**Results for point defects in crystals that contain copper: distance to the site's neighbours and change in volume per atom**

Here are the distance to the site's neighbours and change in volume per atom of 8 point defects in crystals that contain copper. None of these values is taken from experiment: each comes from my own SevenNet-l3i5 calculation in SevenNet 0.13.0.

| crystal | crystal structure | defect | mean distance to neighbours (Å) | change in volume (%) |
|---|---|---|---|---|
| CuBS2 | I-42d | Ag-doped, cell of 40 atoms | 2.4491 | 1.60 |
| AlCu | NiAs type | 5.56% Au | 2.7465 | 1.53 |
| CuBSe2 | I-42d | Ag-doped, cell of 40 atoms | 2.5827 | 1.46 |
| Ti2CuS4 | spinel | 6.25% As | 2.4508 | 1.01 |
| Cu3Sn | P6_3/mmc | Mn-doped, cell of 24 atoms | 2.7317 | 0.41 |
| YMgCu | P-62m | 5.56% Lu | 3.1452 | −0.30 |
| Al4CuW | Cmme | Ni-doped, cell of 36 atoms | 2.5483 | −0.66 |
| MgCu2 | cubic Laves | Ni-doped, cell of 24 atoms | 2.4677 | −0.82 |

Among these crystals, the distance to the site's neighbours of YMgCu with 5.56% Lu is largest, at 3.1452 Å, while that of Ag-doped CuBS2 is smallest, at 2.4491 Å. Sorting the crystals by change in volume per atom does not bring their distance to the site's neighbours into any recognisable order.